Calculated with PW91 in PySCF 2.15.1, the band gaps of 8 crystals of three elements are collected in the table below. The crystal structures were relaxed beforehand with PBE. The mean atomic mass column is derived from each formula rather than computed.

```
crystal	structure	band gap (eV)	mean atomic mass (u)
La3LuO6	R-3	3.88	69
CsNbO3	Amm2	3.74	55
GaIn3O6	R3	1.14	51
Al2SbAs	P3m1	0.26	63
Sn5Te4S	I4/mmm	0.00	114
PdIrGe	P-62m	0.00	124
Eu3GaO	Pm-3m	0.00	108
LiErHg2	Heusler	0.00	144
```

For the rest of the table the mean band gap is 0.07 eV, compared with 2.19 eV for the 4 crystals that contain oxygen. In most pairs, the crystal with the higher mean atomic mass has the smaller band gap. La3LuO6 and GaIn3O6 run against this tendency: La3LuO6 has the higher mean atomic mass (69 u against 51 u), yet its band gap is larger, 3.88 eV against 1.14 eV.